# Crystals of space group P-62m, formation energy, elastic constant C11 and Young's modulus

I calculated the formation energy, elastic constant C11 and Young's modulus of 16 crystals of space group P-62m with MACE-MPA-0 in MACE, and the table below lists the results.

| crystal | formation energy (eV/atom) | C11 (GPa) | Young's modulus (GPa) |
|---|---|---|---|
| TaNb5N6 | −1.087 | 659 | 462.0 |
| VFeB | −0.558 | 416 | 329.2 |
| CoMoSi | −0.462 | 373 | 286.4 |
| Ru6Si2Ge | −0.156 | 334 | 234.0 |
| Al2Ir | −0.778 | 334 | 213.9 |
| TiTaGe | −0.498 | 315 | 250.2 |
| TiNbGe | −0.594 | 296 | 246.3 |
| TaPdSi | −0.568 | 285 | 231.6 |
| ZrTi5O6 | −2.511 | 245 | 166.7 |
| Fe6Ge2C | −0.004 | 244 | 180.9 |
| TiVGe | −0.379 | 232 | 180.3 |
| MnCoAs | −0.273 | 229 | 154.4 |
| Ni6Sn2P | −0.265 | 189 | 73.2 |
| Ti3Co3Si2Pb | −0.476 | 163 | 119.6 |
| Hf3Bi2S3 | −0.828 | 134 | 79.3 |
| CaAlCd | −0.248 | 70 | 62.7 |

The highest elastic constant C11 here belongs to TaNb5N6, at 659 GPa. At the other end is CaAlCd, with 70 GPa. I see the elastic constant C11 and the Young's modulus rising together in most cases: a crystal with a higher elastic constant C11 usually has a higher Young's modulus. Compare Al2Ir with TiNbGe: the first has the higher elastic constant C11 (334 GPa against 296 GPa) and still the lower Young's modulus (213.9 GPa against 246.3 GPa).